## Calculated minimum direct gap and layer spacing of sheets that contain iodine

Listed below are 14 sheets that contain iodine together with their minimum direct gap and layer spacing, as calculated with r2SCAN+D3(BJ) using GPAW.

```
crystal	form	minimum direct gap (eV)	layer spacing (Å)
PbI2	parallel, I over I	3.04	7.934
Ag2IBr	turned 180°, I over Br	1.63	7.877
CuI	parallel, I over Cu	2.33	7.236
BiTeI	4 layers	0.74	7.076
SbI3	2 layers	2.41	6.979
CdI2	3 layers	2.92	6.943
MgI2	4 layers	4.68	6.899
SnPbI6	2 layers	1.12	6.731
LiAuI4	2 layers	0.94	6.518
SbAsI3Cl3	2 layers	2.82	6.496
HgI2	3 layers	1.79	6.364
Mg3ICl5	2 layers	5.69	6.353
ZnI2	2 layers	3.14	6.315
Tl2Pt4Bi3I3	2 layers	0.95	6.120
```

The minimum direct gap ranges from 0.74 eV for BiTeI to 5.69 eV for Mg3ICl5. Within this set, the minimum direct gap does not follow the layer spacing in any clear way. With a layer spacing of 6.364 Å for HgI2 and 6.353 Å for Mg3ICl5, the two crystals are almost equal in this respect. Their minimum direct gap, however, is 1.79 eV and 5.69 eV.